Below are band gap and effective hole mass of 9 crystals that contain indium, calculated with r2SCAN using GPAW. Geometries come from an earlier relaxation with PBE+D3(BJ).

| crystal | structure | band gap (eV) | hole mass (mₑ) |
|---|---|---|---|
| LiInBr4 | Cmmm | 2.01 | 1.19 |
| GaInSe2 | Cm | 0.81 | 0.21 |
| In4SeS3 | P3m1 | 1.06 | 0.29 |
| Ga4In4Se7S | P3m1 | 0.89 | 0.24 |
| GaInS2 | P6_3mc | 1.41 | 0.36 |
| GaInS2 | P-6m2 | 1.45 | 0.41 |
| Ga2In2Se3S | P3m1 | 1.01 | 0.26 |
| Ga3InS4 | P3m1 | 1.68 | 0.41 |
| InTe | R3m | 0.54 | 0.15 |

Crystals with a larger effective hole mass mostly have a larger band gap too. LiInBr4 has the largest effective hole mass (1.19 mₑ), InTe the smallest (0.15 mₑ).